# Table of change in volume per atom and maximum gap near the Fermi level for arsenic-doped crystals that contain sulfur

For 16 arsenic-doped crystals that contain sulfur, I computed the change in volume per atom and maximum gap near the Fermi level with VASP 6.6.1 at the PBEsol level, and the results are collected in the following table.

```
crystal    crystal structure                                                              defect  change in volume (%)  max. gap near the Fermi level (eV)
Y2Se2S                 P-6m2  As-doped, −1% biaxial strain in the (0001) plane, cell of 35 atoms                  -0.2                               0.526
BeCd3SeS3                R3m                                          As-doped, cell of 32 atoms                  -0.1                               1.047
ScTlS2              P6_3/mmc                                          As-doped, cell of 32 atoms                   0.3                               0.693
Zn5CdS6                 P3m1                                          As-doped, cell of 36 atoms                   0.6                               1.440
Mg4TeSeS2               Imma                                          As-doped, cell of 32 atoms                   0.7                               0.477
BaS                rock salt                                          As-doped, cell of 32 atoms                   0.8                               1.228
Li3NbS4                P-43m                                          As-doped, cell of 32 atoms                   0.8                               1.901
HfSO                   P2_13                                          As-doped, cell of 24 atoms                   0.9                               1.736
PtS                 P4_2/mmc   As-doped, −1% biaxial strain in the (001) plane, cell of 32 atoms                   0.9                               0.456
AlAgS2                 I-42d                                          As-doped, cell of 32 atoms                   1.0                               1.211
Hf2SN2              P6_3/mmc                                          As-doped, cell of 30 atoms                   1.0                               0.684
NaLuS2                  R-3m                                          As-doped, cell of 28 atoms                   1.1                               1.602
MgZn3S4                   Pm                                          As-doped, cell of 32 atoms                   1.2                               1.772
Al2CS                    R3m                                          As-doped, cell of 28 atoms                   1.3                               0.998
RuS2                    Pa-3                                          As-doped, cell of 24 atoms                   1.4                               0.355
NaInS2                  R-3m                                          As-doped, cell of 28 atoms                   1.5                               1.283
```

Sorting the crystals by maximum gap near the Fermi level does not bring their changes in volume per atom into any recognizable pattern. Although the maximum gap near the Fermi level is almost equal for As-doped ScTlS2 (0.693 eV) and As-doped Hf2SN2 (0.684 eV), the change in volume per atom is 0.3 % for As-doped ScTlS2 and 1.0 % for As-doped Hf2SN2. Of the crystals in the table, As-doped Li3NbS4 has the largest maximum gap near the Fermi level (1.901 eV) and As-doped RuS2 the smallest (0.355 eV). Crystals that contain selenium, of which there are 3, average 0.683 eV in maximum gap near the Fermi level, while the others average 1.181 eV.